# Table of densities of states near the Fermi level for crystals of the NiAs type

Here are 6 crystals of the NiAs type with their densities of states near the Fermi level. The values were calculated with PBE+rVV10L, using VASP 6.6.1. The structures were not relaxed with the same method. That step had been done with PBEsol beforehand. The mean atomic mass is not a result of the calculations. It follows directly from the formula.

| crystal | mean atomic mass (u) | DOS within 0.2 eV of the Fermi level (states/eV per atom) |
|---|---|---|
| CoSe | 69 | 0.92 |
| FeTe | 92 | 0.82 |
| NiSe | 69 | 0.63 |
| ZrN | 53 | 0.34 |
| RhB | 57 | 0.13 |
| SiC | 20 | 0.12 |

The mean atomic mass and the density of states near the Fermi level mostly move together in this table, with a higher mean atomic mass usually meaning a higher density of states near the Fermi level. The tendency does not hold for FeTe and CoSe. Although FeTe has a higher mean atomic mass (92 u against 69 u), its density of states near the Fermi level (0.82 states/eV per atom) is lower than that of CoSe (0.92 states/eV per atom).